Calculated with rMS-RPBEl in VASP, the density, formation energy and band gap of 6 crystals that contain antimony are listed here.

| crystal | structure | density (g/cm³) | formation energy (eV/atom) | band gap (eV) |
|---|---|---|---|---|
| MgSb2O6 | C2/m | 5.2 | -1.4509 | 1.6 |
| Ga3InBSb5 | R3m | 5.5 | 0.0878 | 0.0 |
| YSb | CsCl type | 6.4 | -0.8716 | 0.0 |
| BaSbO3 | R-3 | 6.5 | -1.8967 | 0.6 |
| Sn3Sb | I-42d | 7.1 | 0.0102 | 0.0 |
| Ba2BiSbO6 | R-3 | 7.2 | -1.9038 | 1.8 |

The band gap averages 1.3 eV among the 3 crystals that contain oxygen and 0.0 eV among the rest. A larger band gap tends to go with a lower formation energy, with some exceptions. MgSb2O6 and BaSbO3 go against this tendency. The band gap of MgSb2O6 is 1.6 eV and that of BaSbO3 is 0.6 eV, but the formation energy of MgSb2O6, -1.4509 eV/atom, is higher than that of BaSbO3, -1.8967 eV/atom.